### Results for crystals of 5 elements: maximum atomic spin moments

Below are the maximum atomic spin moments of 8 crystals of 5 elements. They were calculated, not measured. The method was LDA, and the program was SIESTA. The crystal structures had been relaxed with PBEsol before these calculations. The column of mean atomic mass was not calculated. It is derived from each formula.

```
crystal	structure	mean atomic mass (u)	max. spin moment of an atom (μB)
Tl2Fe2Ni2Te3S	C2	105.3	1.97
MnFe3CoNiPt2	Amm2	91.3	3.16
AlGaCo2Cu2Ru2	P4mm	68.0	0.93
MnAl5Co2CuPt	Pm	56.6	1.27
SrCaTaRuO6	F-43m	50.6	0.30
ZrHfTiMoO8	P2	45.1	1.30
ScTiAlBiO6	R3	42.5	0.00
SrCaZrVO6	Pmmm	36.6	0.78
```

The table shows a tendency. A higher mean atomic mass usually comes with a larger maximum atomic spin moment. AlGaCo2Cu2Ru2 does not fit this pattern when set beside ZrHfTiMoO8. Its mean atomic mass is higher, 68.0 u against 45.1 u. Its maximum atomic spin moment is smaller, 0.93 μB against 1.30 μB. The maximum atomic spin moment ranges from 0.00 μB for ScTiAlBiO6 to 3.16 μB for MnFe3CoNiPt2.